Data brief on sheets that contain selenium: density of states near the Fermi level and work function

Below are the density of states near the Fermi level and work function of 14 sheets that contain selenium, each calculated with LDA using Quantum ESPRESSO. The crystal structures were relaxed beforehand with PBE+D3(BJ).

| crystal | form | DOS within 0.2 eV of the Fermi level (states/eV per atom) | work function (eV) |
|---|---|---|---|
| TaNbSe2S2 | 2 layers | 0.52 | 5.28 |
| NbSeS | 4 layers | 0.87 | 5.89 |
| Mo3Se4 | 2 layers | 0.59 | 4.98 |
| HfTaSe4 | 2 layers | 0.39 | 5.13 |
| Sc2Te2Se | 3 layers | 0.13 | 5.38 |
| TiSe2 | 2 layers | 0.30 | 5.63 |
| TaMoSe4 | 2 layers | 0.60 | 5.70 |
| NbSe2 | 5 layers | 0.88 | 5.86 |
| ReSeS | 4 layers | 0.65 | 4.51 |
| VSeS | 3 layers | 0.75 | 5.20 |
| TaSe2 | 5 layers | 0.58 | 4.99 |
| ReMoSe4 | 2 layers | 0.43 | 4.45 |
| TiMoSe4 | 3 layers | 0.58 | 5.84 |
| TiSnSe4 | single layer | 0.22 | 5.93 |

There is no evident trend connecting the work function with the density of states near the Fermi level in these data. For NbSeS and TiSnSe4, a near match in work function (5.89 eV, 5.93 eV) comes with a clear gap in density of states near the Fermi level (0.87 states/eV per atom, 0.22 states/eV per atom). For density of states near the Fermi level, the range runs from 0.13 states/eV per atom for Sc2Te2Se up to 0.88 states/eV per atom for NbSe2.